Computed densities of states near the Fermi level of crystals of space group I-4m2

Calculations with r2SCAN+rVV10 in VASP gave the densities of states near the Fermi level for 11 crystals of space group I-4m2, which are tabulated below. All calculations used structures previously relaxed with PBEsol. Unlike the other columns, the mean atomic mass was derived from the formula rather than calculated.

```
crystal    DOS within 0.2 eV of the Fermi level (states/eV per atom)  mean atomic mass (u)
TaSi4Ge5                                                        0.42                    66
HgTe                                                            0.37                   164
WMoC                                                            0.38                    97
SrZnCuGe2                                                       0.21                    72
NiPtGe                                                          0.30                   109
CrMoC                                                           0.62                    53
Ga2InBi2P                                                       0.09                   117
HfVO4                                                           0.56                    49
GdYSi4                                                          0.39                    60
PdPtGe                                                          0.26                   125
HfCoWSi2                                                        0.59                    95
```

Across the table, the density of states near the Fermi level mostly decreased where the mean atomic mass increased. Against this tendency, the mean atomic mass of HgTe (164 u) exceeded that of SrZnCuGe2 (72 u), while the density of states near the Fermi level of HgTe, at 0.37 states/eV per atom, was higher than that of SrZnCuGe2, at 0.21 states/eV per atom. A further exception was found for HfCoWSi2 and GdYSi4: HfCoWSi2 had the higher mean atomic mass (95 u against 60 u), yet its density of states near the Fermi level of 0.59 states/eV per atom was higher than the 0.39 states/eV per atom of GdYSi4. Of the crystals listed, CrMoC had the highest density of states near the Fermi level (0.62 states/eV per atom) and Ga2InBi2P the lowest (0.09 states/eV per atom).